Worked example: Debye temperature and elastic constant C44 of crystals of four elements

The Debye temperature and elastic constant C44 of 15 crystals of four elements were calculated with PET-MAD-S 1.6 in UPET, and the results are collected in the following table.

```
crystal              elastic Debye temperature (K)  C44 (GPa)
Zn4CdSeS4 (R3m)                              296.9         23
RbMg2TlF6 (P4/mmm)                           400.0         49
GaIn2As2P (I-4m2)                            275.6         42
ZrHf2Nb2N5 (I4mm)                            475.6         55
AlGa2As2P (P3m1)                             367.6         38
Y6GaInC2 (Fm-3m)                             399.0         60
CdSnTeSe (P4/mmm)                            216.8         17
CaTiMoO6 (P312)                              498.8         45
Cs2LiGaH6 (P-3m1)                            237.3          8
Zr2MoCN2 (P3m1)                              586.5        145
VWCN (R3m)                                   508.0        122
MgZn3Te2Se2 (P3m1)                           234.3         18
ZnSnTeSe (P4/mmm)                            241.6         21
Zr6AlSiC4 (P-6m2)                            548.6        109
Al3In3Sb4As2 (P3m1)                          239.2         22
```

Broadly speaking, the crystals with a higher elastic constant C44 are also those with a higher Debye temperature, though the link is a tendency rather than a rule. Y6GaInC2 and CaTiMoO6 go against this tendency. Y6GaInC2 has the higher elastic constant C44 (60 GPa against 45 GPa), yet its Debye temperature is lower: 399.0 K against 498.8 K. The Debye temperature ranges from 216.8 K for CdSnTeSe up to 586.5 K for Zr2MoCN2.